**Lattice parameter a, density and band gap of crystals with the cubic perovskite structure that contain fluorine**

Calculation setup: r2SCAN, code unnamed. The table gives lattice parameter a, density and band gap for 6 crystals with the cubic perovskite structure that contain fluorine. The mean atomic mass is not a calculated result. It follows directly from the formula.

```
crystal  a (Å)  mean atomic mass (u)  density (g/cm³)  band gap (eV)
CsCaF3    4.52                  46.0             4.13            8.1
KVF3      4.13                  29.4             3.47            1.6
TlPbF3    4.78                  93.7             7.13            1.9
MnTlF3    4.24                  63.3             6.90            1.8
KZnF3     4.05                  32.3             4.05            4.6
NaMgF3    3.89                  20.9             2.95            7.1
```

Lattice parameter a ranges from 3.89 Å for NaMgF3 to 4.78 Å for TlPbF3. Sorting by mean atomic mass roughly sorts by lattice parameter a as well, with a higher mean atomic mass usually meaning a larger lattice parameter a. The tendency breaks for MnTlF3 and CsCaF3. Although the mean atomic mass of MnTlF3 (63.3 u) is higher than that of CsCaF3 (46.0 u), the lattice parameter a of MnTlF3 (4.24 Å) is smaller than that of CsCaF3 (4.52 Å).